## Maximum shift of a host atom, gap between filled and empty levels and outward shift of the neighbours across point defects in crystals that contain phosphorus

Here are 6 point defects in crystals that contain phosphorus, each with its maximum shift of a host atom, gap between filled and empty levels and outward shift of the neighbours as calculated with GFN1-xTB in tblite 0.8.0.

```
crystal	crystal structure	defect	max. shift of a host atom (Å)	gap between filled and empty levels (eV)	mean outward shift of neighbours (Å)
GaB3P4	P-43m	Ga vacancy, cell of 31 atoms	0.51	0.00	-0.507
AlB4P5	Cm	B vacancy (site 3 of 4), cell of 29 atoms	0.36	0.00	-0.180
B3AsP2	Pmm2	B vacancy (site 3 of 4), cell of 23 atoms	0.19	0.00	-0.172
B4SbP3	P-43m	P-on-B antisite, cell of 32 atoms	0.27	0.76	0.142
B2PN	R3m	P-on-B antisite (next to 3 N and 1 P), cell of 28 atoms	0.38	0.66	0.256
BP	zinc blende	P-on-B antisite, cell of 32 atoms	0.32	0.06	0.316
```

On the whole, the gap between filled and empty levels and the outward shift of the neighbours rise together, though not in every case. The P-on-B antisite in B4SbP3 and the P-on-B antisite in BP are an exception. The P-on-B antisite in B4SbP3 has a larger gap between filled and empty levels than the P-on-B antisite in BP (0.76 eV and 0.06 eV), but a smaller outward shift of the neighbours (0.142 Å and 0.316 Å).